### Computed birefringence and minimum optical phonon frequency of crystals that contain oxygen

This data set lists the birefringence and minimum optical phonon frequency of 15 crystals that contain oxygen, all calculated with PBEsol in the unnamed code.

\begin{tabular}{lrr}
\hline
crystal & birefringence, extraordinary less ordinary index & min. optical phonon at Γ (cm⁻¹) \\
\hline
HfTiO4 (F-43m) & 0.000 & 45 \\
ZrSnO3 (R3m) & -0.103 & 138 \\
BaHfAl2O6 (R32) & 0.016 & -238 \\
BaTiO3 (P4mm) & -0.143 & -111 \\
BaZr2SnO6 (I-42m) & 0.029 & -115 \\
SrSiO3 (cubic perovskite) & 0.000 & 243 \\
TiSnO4 (I-4m2) & -0.073 & 102 \\
BaTiO3 (cubic perovskite) & 0.000 & -189 \\
Ca2SiO4 (I4/mmm) & 0.009 & 193 \\
CdSiO3 (R-3) & 0.140 & 118 \\
ZrO2 (P4\_2/mnm) & 0.140 & 112 \\
ZnSiO3 (R-3) & 0.030 & 141 \\
ScGaIn2O6 (P-6m2) & -0.009 & 77 \\
TiGeO3 (P4mm) & -0.024 & -108 \\
BaZrAl2O6 (R32) & 0.013 & -232 \\
\hline
\end{tabular}

There is no clear connection between the birefringence and the minimum optical phonon frequency among these crystals. The mean minimum optical phonon frequency is −177 cm⁻¹ for the 5 crystals that contain barium and 106 cm⁻¹ for all the others. SrSiO3 has the highest minimum optical phonon frequency in this set, 243 cm⁻¹, while BaHfAl2O6 has the lowest, −238 cm⁻¹. In the phonon tables, a negative frequency is the usual way of writing an imaginary one. Such a value means that the structure is not stable in this form.